## Calculated mean nearest-neighbour distance and formation energy of crystals of space group P3m1 that contain sulfur

The mean nearest-neighbour distance and formation energy of 10 crystals of space group P3m1 that contain sulfur have been calculated with r2SCAN+D4, using the unnamed plane-wave code. The results are collected in the following table. Unlike the other columns, the mean atomic mass follows directly from the formula.

<table>
<tr><th>crystal</th><th>mean atomic mass (u)</th><th>mean nearest-neighbour distance (Å)</th><th>formation energy (eV/atom)</th></tr>
<tr><td>In4Se3S</td><td>91.03</td><td>2.616</td><td>−0.6861</td></tr>
<tr><td>Ga2In2Se3S</td><td>79.76</td><td>2.526</td><td>−0.6758</td></tr>
<tr><td>Ga2Ag2Se3S</td><td>78.02</td><td>2.511</td><td>−0.1206</td></tr>
<tr><td>Ga2Au2Se3S</td><td>100.29</td><td>2.479</td><td>−0.1707</td></tr>
<tr><td>Al4TeSe2S</td><td>53.19</td><td>2.469</td><td>−0.7419</td></tr>
<tr><td>Ga4TeSe2S</td><td>74.56</td><td>2.452</td><td>−0.6112</td></tr>
<tr><td>Ga3InSe2S2</td><td>68.26</td><td>2.441</td><td>−0.7207</td></tr>
<tr><td>Li2Ga2Se3S</td><td>52.79</td><td>2.439</td><td>−0.6435</td></tr>
<tr><td>Ga4Se3S</td><td>68.48</td><td>2.420</td><td>−0.7111</td></tr>
<tr><td>Al4Se3S</td><td>47.11</td><td>2.411</td><td>−0.8744</td></tr>
</table>

Where the mean atomic mass is higher, the mean nearest-neighbour distance is mostly larger too. An exception is found in Ga2Au2Se3S and Ga2In2Se3S: the mean atomic mass of Ga2Au2Se3S is higher (100.29 u against 79.76 u), yet its mean nearest-neighbour distance is smaller (2.479 Å against 2.526 Å). The mean nearest-neighbour distance is seen to rise at every step of the series Al4Se3S 2.411 Å, Ga4Se3S 2.420 Å, In4Se3S 2.616 Å, in which a single element is replaced by the next one down its group.